### Band gaps of crystals of three elements

For 12 crystals of three elements, band gaps were calculated with G0W0@PBE, using VASP. The results are collected below. The geometries come from a prior relaxation with PBEsol. Mean atomic mass follows from the formula alone and is not a result of the calculations.

```
crystal,band gap (eV),mean atomic mass (u)
HgPbS2 (P-4m2),1.12,118.0
Ba2TeS (P4/mmm),2.64,108.6
NbCoSn (half-Heusler),0.91,90.2
K4HgAs2 (R-3m),1.57,72.4
NaAsSe2 (Cm),1.21,64.0
HfSn3O8 (C2/m),3.51,55.2
Sr2SnO4 (I4/mmm),4.59,51.1
MgCdO2 (R-3m),2.64,42.2
BaLiF3 (cubic perovskite),9.88,40.3
YAlO3 (P3m1),4.67,32.8
Si3CO8 (C2),8.93,18.7
B4PN3 (Cm),2.29,14.5
```

For most crystals, the larger the band gap, the lower the mean atomic mass. Sr2SnO4 and B4PN3 go against this. Sr2SnO4 has the larger band gap (4.59 eV against 2.29 eV), yet its mean atomic mass, 51.1 u, is higher than that of B4PN3, 14.5 u. No crystal in the table exceeds the band gap of BaLiF3, 9.88 eV, and none falls below that of NbCoSn, 0.91 eV.